## Summary of maximum zone-centre phonon frequency without LO shift and mean nearest-neighbour distance in crystals of space group C2

For 8 crystals of space group C2, maximum zone-centre phonon frequency without LO shift and mean nearest-neighbour distance were calculated with MACE-MPA-0 in MACE and are tabulated below.

```
crystal,"max. phonon at Γ, no LO shift (cm⁻¹)",mean nearest-neighbour distance (Å)
ZrPdSi2Ge2,241,2.666
AlCuSb2P2,332,2.415
MgCu2GeSe2S2,317,2.350
Li6HS2I,938,2.218
MgZn5O6,518,1.997
Zr6SiGeO16,788,1.936
Hf2GeO6,866,1.845
NaYC2O6,1458,1.509
```

The mean nearest-neighbour distance spans from 1.509 Å for NaYC2O6 to 2.666 Å for ZrPdSi2Ge2. A larger mean nearest-neighbour distance mostly goes with a lower maximum zone-centre phonon frequency without LO shift. This does not hold for Li6HS2I and Zr6SiGeO16. Although Li6HS2I has the larger mean nearest-neighbour distance (2.218 Å against 1.936 Å), its maximum zone-centre phonon frequency without LO shift of 938 cm⁻¹ is higher than the 788 cm⁻¹ of Zr6SiGeO16.